## Band gaps in crystals of three elements

For 8 crystals of three elements, the band gaps were calculated with GLLB-SC using GPAW, and the results are collected in the following table. The atomic positions and cell shapes were optimized in advance with another method, PBE. Unlike the other columns, the mean atomic mass is not calculated but is fixed by the chemical formula.

```
crystal	structure	band gap (eV)	mean atomic mass (u)
Cd2HgS3	P6_3mc	1.220	86.93
SrCd2P2	P-3m1	1.587	74.88
GeSnS2	Cm	0.479	63.86
HfGeO4	I-4m2	4.957	52.52
Mg3ZnO4	P3m1	4.491	25.29
Si4GeC5	Cm	2.556	24.50
ScAl3N4	Pm	5.806	22.74
MgSiO3	R-3	9.481	20.08
```

The largest band gap in the table belongs to MgSiO3 (9.481 eV), while GeSnS2 has the smallest (0.479 eV). Crystals with a higher mean atomic mass tend to have a smaller band gap, although the relation is not strict.

The comparison of HfGeO4 with Si4GeC5 runs against this pattern. Although HfGeO4 has a higher mean atomic mass (52.52 u versus 24.50 u), its band gap of 4.957 eV is larger than that of Si4GeC5 (2.556 eV). The mean band gap is 6.310 eV among the 3 crystals that contain oxygen and 2.330 eV among those that do not.